**Crystals that contain tellurium: Fermi velocity and density of states near the Fermi level**

The table below lists the Fermi velocity and density of states near the Fermi level of 8 crystals that contain tellurium, calculated with LDA in GPAW. The calculations were performed on crystal structures that had first been relaxed with r2SCAN+D3(BJ).

\begin{tabular}{lrr}
\hline
crystal & mean Fermi velocity (×10⁵ m/s) & DOS within 0.2 eV of the Fermi level (states/eV per atom) \\
\hline
TaTeS (R3m) & 2.09 & 1.0 \\
ReTeS (R3m) & 3.05 & 0.8 \\
NbTe2 (CdI2 type) & 4.22 & 0.7 \\
PdPtTeS (R3m) & 6.20 & 0.6 \\
SiTe2 (CdI2 type) & 5.27 & 0.5 \\
PtTe (R-3m) & 8.04 & 0.5 \\
CuTe (Pmmn) & 6.64 & 0.4 \\
HfTe2 (CdI2 type) & 4.24 & 0.3 \\
\hline
\end{tabular}

In most cases, a higher Fermi velocity is accompanied by a lower density of states near the Fermi level. The tendency does not hold for PtTe and HfTe2. The Fermi velocity is 8.04 ×10⁵ m/s for PtTe and 4.24 ×10⁵ m/s for HfTe2, but the density of states near the Fermi level of PtTe, 0.5 states/eV per atom, is higher than the 0.3 states/eV per atom of HfTe2. The highest Fermi velocity in the table belongs to PtTe, at 8.04 ×10⁵ m/s, while the lowest is that of TaTeS, at 2.09 ×10⁵ m/s.